Calculated values of minimum direct gaps for 11 crystals that contain zirconium follow. Method: revPBE. Program: ABINIT 10.8.3. Structures: relaxed with PBEsol before these calculations. The mean atomic mass requires no calculation beyond the formula.

| crystal | structure | mean atomic mass (u) | minimum direct gap (eV) |
|---|---|---|---|
| Zr3HfO8 | P-4m2 | 48 | 4.19 |
| ZrO2 | P4_2/nmc | 41 | 4.18 |
| ZrO2 | fluorite | 41 | 3.93 |
| ZrTiPb2O6 | P4mm | 65 | 2.96 |
| Ca2ZrTiO6 | Amm2 | 32 | 2.90 |
| Sr2ZrTiO6 | I4/m | 41 | 2.84 |
| ZrTiGe2O6 | I4mm | 38 | 2.76 |
| ZrTiPb2O6 | I4mm | 65 | 2.69 |
| Ca2ZrTiO6 | Fm-3m | 32 | 2.58 |
| ZrHfPb2O6 | P4mm | 78 | 2.58 |
| Ba3ZrTi2O9 | P4mm | 50 | 2.10 |

Of all entries, Zr3HfO8 shows the largest minimum direct gap (4.19 eV) and Ba3ZrTi2O9 the smallest minimum direct gap (2.10 eV). Across these crystals, the mean atomic mass does not follow the minimum direct gap in any clear way. The mean minimum direct gap is 2.69 eV among the 7 crystals that contain titanium and 3.72 eV among the others.